Below are the formation energy, volume per atom and density of 15 crystals that contain zirconium. We calculated them with SevenNet-l3i5+D3(BJ), using SevenNet 0.13.0.

\begin{tabular}{lrrrr}
\hline
crystal & structure & formation energy (eV/atom) & volume per atom (Å³) & density (g/cm³) \\
\hline
ZrHf2TiO8 & P-42m & -3.404 & 10.827 & 7.98 \\
ZrHf2O6 & Immm & -3.487 & 10.896 & 9.22 \\
ZrHfSi2O8 & I-4m2 & -3.210 & 10.988 & 5.72 \\
ZrHf2TiO8 & I-42m & -3.399 & 10.995 & 7.85 \\
Zr4HfO10 & I4/mmm & -3.395 & 11.105 & 7.01 \\
ZrHfO4 & Pc & -3.499 & 11.353 & 8.14 \\
ZrF4 & Ccce & -3.655 & 12.540 & 4.43 \\
CaZrTiPbO6 & I-4 & -2.821 & 12.739 & 6.29 \\
ZrHfTi2O8 & C222 & -3.238 & 12.935 & 5.28 \\
Ca2ZrTiO6 & Amm2 & -3.162 & 13.283 & 3.94 \\
ZrHfTiSnO8 & P2 & -2.886 & 13.553 & 5.76 \\
ZrHfPb2O6 & P4mm & -2.551 & 14.564 & 8.89 \\
BaZrPb2O7 & Imma & -1.893 & 14.786 & 7.71 \\
ZrTi2Si3O12 & P1 & -2.890 & 15.929 & 2.68 \\
ZrHf3S8 & Pmm2 & -1.486 & 20.164 & 6.06 \\
\hline
\end{tabular}

The largest volume per atom belongs to ZrHf3S8, with 20.164 Å³. The smallest volume per atom belongs to ZrHf2TiO8 (P-42m), with 10.827 Å³. Crystals with a larger volume per atom tend to have a higher formation energy as well. The rule is not strict. ZrF4 is an exception. Its volume per atom is larger than that of ZrHfSi2O8 (12.540 Å³ against 10.988 Å³). Yet its formation energy is lower: -3.655 eV/atom against -3.210 eV/atom. Likewise, compare ZrHfO4 with ZrHf2TiO8 (P-42m). With 11.353 Å³, ZrHfO4 has the larger volume per atom, while ZrHf2TiO8 (P-42m) has 10.827 Å³. Still, the formation energy of ZrHfO4 is lower: -3.499 eV/atom, whereas ZrHf2TiO8 (P-42m) has -3.404 eV/atom.